### Films with (11-20) faces: electron affinity, mean nearest-neighbour distance and band gap

For 9 films with (11-20) faces, we calculated the electron affinity, mean nearest-neighbour distance and band gap with r2SCAN in VASP, and the results are collected in the table below.

```
crystal          crystal structure    film  electron affinity (eV)  mean nearest-neighbour distance (Å)  band gap (eV)
ZnCdO2(11-20)                 P3m1   8.4 Å                     4.7                                1.987            1.1
AlInSbP(11-20)                 R3m  10.8 Å                     4.1                                2.470            1.1
Al3In2P5(11-20)                R3m   8.0 Å                     4.1                                2.386            1.7
CdSe(11-20)               wurtzite   6.4 Å                     3.9                                2.605            2.2
CaZn2P2(11-20)               P-3m1   6.0 Å                     3.4                                2.476            1.1
Zn2TeSe(11-20)                P3m1   6.3 Å                     3.3                                2.452            2.6
Ca3SeS2(11-20)               P-6m2   6.0 Å                     2.3                                2.721            2.2
MgO(11-20)                wurtzite   9.9 Å                     2.1                                1.932            3.8
ScAlN2(11-20)                  R3m   9.8 Å                     2.0                                1.913            2.4
```

With few exceptions, the band gap is smaller where the electron affinity is larger. For Al3In2P5(11-20) and CaZn2P2(11-20), the trend does not hold: the electron affinity is 4.1 eV for Al3In2P5(11-20) and 3.4 eV for CaZn2P2(11-20), whereas the band gap is 1.7 eV and 1.1 eV, respectively, so the band gap of Al3In2P5(11-20) is larger. At 4.7 eV, the electron affinity of ZnCdO2(11-20) is the largest in the table. That of ScAlN2(11-20), 2.0 eV, is the smallest.